For 9 crystals of space group R-3m that contain carbon, the density, formation energy and mean nearest-neighbour distance were calculated with PBEsol using GPAW. The values are given below. No calculation is needed for the mean atomic mass, which is fixed by the formula of each crystal.

| crystal | mean atomic mass (u) | density (g/cm³) | formation energy (eV/atom) | mean nearest-neighbour distance (Å) |
|---|---|---|---|---|
| Ti8C5 | 34.08 | 4.682 | −0.798 | 2.10 |
| Ta8C5 | 115.97 | 14.916 | −0.616 | 2.17 |
| ZnB12C2 | 14.61 | 3.160 | 0.035 | 1.67 |
| Hf8C5 | 114.46 | 12.666 | −0.814 | 2.26 |
| Nb8C5 | 61.79 | 7.877 | −0.609 | 2.17 |
| NbVC2 | 41.97 | 7.021 | −0.531 | 2.13 |
| AlB12C2 | 12.05 | 2.610 | −0.036 | 1.67 |
| TiB12C2 | 13.44 | 2.936 | −0.056 | 1.67 |
| Y2SeC | 67.20 | 5.747 | −1.245 | 2.61 |

Where a crystal has a higher formation energy than another, its mean nearest-neighbour distance is in most cases smaller. An exception is found for Nb8C5 and Ti8C5: Nb8C5 has the higher formation energy of the two (−0.609 eV/atom against −0.798 eV/atom), yet its mean nearest-neighbour distance is larger (2.17 Å against 2.10 Å). A mean formation energy of −0.019 eV/atom is obtained for the 3 crystals that contain boron, compared with −0.769 eV/atom for the others. The lowest formation energy is obtained for Y2SeC (−1.245 eV/atom) and the highest formation energy for ZnB12C2 (0.035 eV/atom).